### Change in volume per atom and distance to the site's neighbours of point defects in crystals that contain selenium

Calculated change in volume per atom and distance to the site's neighbours of 15 point defects in crystals that contain selenium. Method PBE+D3(BJ), program VASP 6.6.1.

| crystal | crystal structure | defect | change in volume (%) | mean distance to neighbours (Å) |
|---|---|---|---|---|
| Bi2Se3 | R-3m | 8.33% Cl | 1.11 | 3.12 |
| ZrSe2 | CdI2 type | 25% Lu, +0.75% biaxial strain in the (0001) plane | -0.58 | 2.75 |
| WMo3Se4S4 | R3m | Sb-doped, cell of 24 atoms | -0.09 | 2.74 |
| ZrTiSe2S2 | P-3m1 | 12.5% P | -1.49 | 2.43 |
| TiSn2Se5S | Cm | Bi-doped, cell of 27 atoms | 1.37 | 2.83 |
| Ta2W2TeSe7 | P3m1 | S-doped, cell of 36 atoms | -0.38 | 2.43 |
| Ga2In2Se3S | P3m1 | Co-doped, cell of 32 atoms | -2.44 | 2.34 |
| In2SeS | P-6m2 | 25% Zn | -5.54 | 2.42 |
| In4TeSeS2 | P3m1 | Sb-doped, cell of 32 atoms | 2.12 | 2.77 |
| Al3Ga5Se8 | P3m1 | Sn-doped, cell of 48 atoms | 0.45 | 2.70 |
| TiPtSe4 | P-3m1 | S-doped, cell of 24 atoms | -0.58 | 2.44 |
| TeSe5 | C2 | 5% Sb | -0.49 | 2.68 |
| Bi5SbTe5Se4 | P3m1 | 25% I | 4.33 | 3.21 |
| TaWSeS3 | P3m1 | Cl-doped, cell of 24 atoms | -1.27 | 2.48 |
| Pt3Te2Se3S | P3m1 | Bi-doped, cell of 36 atoms | 1.62 | 2.74 |

On the whole, the larger the change in volume per atom, the larger the distance to the site's neighbours. Against the trend, Sn-doped Al3Ga5Se8 has a larger change in volume per atom than ZrSe2 with 25% Lu, 0.45 % against -0.58 %, while its distance to the site's neighbours of 2.70 Å is smaller than the 2.75 Å of ZrSe2 with 25% Lu. Averaged over the 5 crystals that contain tellurium, change in volume per atom is 1.44 %. The remaining crystals average -0.91 %.